## Density, lattice parameter a and lattice parameter b for a set of crystals of space group P1 that contain bromine

In UPET 0.3.1, we ran PET-MAD-S 1.6+D3(BJ) calculations on 8 crystals of space group P1 that contain bromine. The table holds the resulting density, lattice parameter a and lattice parameter b. Unlike the other columns, the mean atomic mass comes straight from the formula and not from the calculations.

```
crystal     density (g/cm³)  mean atomic mass (u)  a (Å)  b (Å)
YTaBr2Cl6             3.658                  64.2  6.357  6.334
Ti2Br3Cl5             3.179                  51.3  6.054  6.288
ZrHfBr7Cl             4.535                  86.4  6.504  6.632
Zr2Br3Cl5             3.385                  59.9  6.350  6.485
Zr2Br5Cl3             3.736                  68.8  6.415  6.509
ZrHfBr3Cl5            3.884                  68.7  6.342  6.482
Be4I5Br3              3.979                  75.9  6.904  6.920
Nb2Br3Cl5             3.807                  60.3  6.888  6.890
```

If you compare the lattice parameter a and the lattice parameter b column, you will see that a larger lattice parameter a mostly goes with a larger lattice parameter b. One exception is YTaBr2Cl6, whose lattice parameter a of 6.357 Å is larger than the 6.350 Å of Zr2Br3Cl5, whilst its lattice parameter b, 6.334 Å, is smaller than 6.485 Å.